Band gaps of crystals of space group Cm

Below are 20 crystals of space group Cm with their band gaps. The values come from calculations with HSE06@PBE, run in GPAW 26.7.0. The structures come from an earlier relaxation with LDA. The calculations do not give the mean atomic mass. The formula does.

```
crystal	band gap (eV)	mean atomic mass (u)
Mg2Zn3O5	3.5	32.47
YAlGaN3	3.6	37.94
Y2HfSiO7	6.5	45.13
Ga2Cd3GeO8	2.0	48.38
AlGa2InP4	2.1	50.64
In2Cd3SiO8	1.6	51.64
Ga2Cd3SnO8	2.1	51.67
Be2TeSe	2.7	56.15
GaIn3N4	1.1	58.78
BaZr2PbO6	5.3	62.30
Al2Ga3As5	2.0	63.77
ZnCd3S4	2.3	66.36
HfGeSn2N4	1.7	68.07
AlGa2InAs4	1.3	72.62
Cs2Cd2Sb2SeS5	1.8	81.12
ZnCd3Se4	1.6	89.81
AlGa2InSb4	0.8	96.04
Cd6Te3SeS2	1.4	100.03
Cd3PbSe4	1.7	107.54
Zn2CdHg2Te5	1.2	128.23
```

The band gap ranges from 0.8 eV for AlGa2InSb4 to 6.5 eV for Y2HfSiO7. Crystals with a larger band gap mostly have a lower mean atomic mass. Cd3PbSe4 is an exception. Its band gap is larger than that of GaIn3N4 (1.7 eV against 1.1 eV). But its mean atomic mass is higher: 107.54 u against 58.78 u.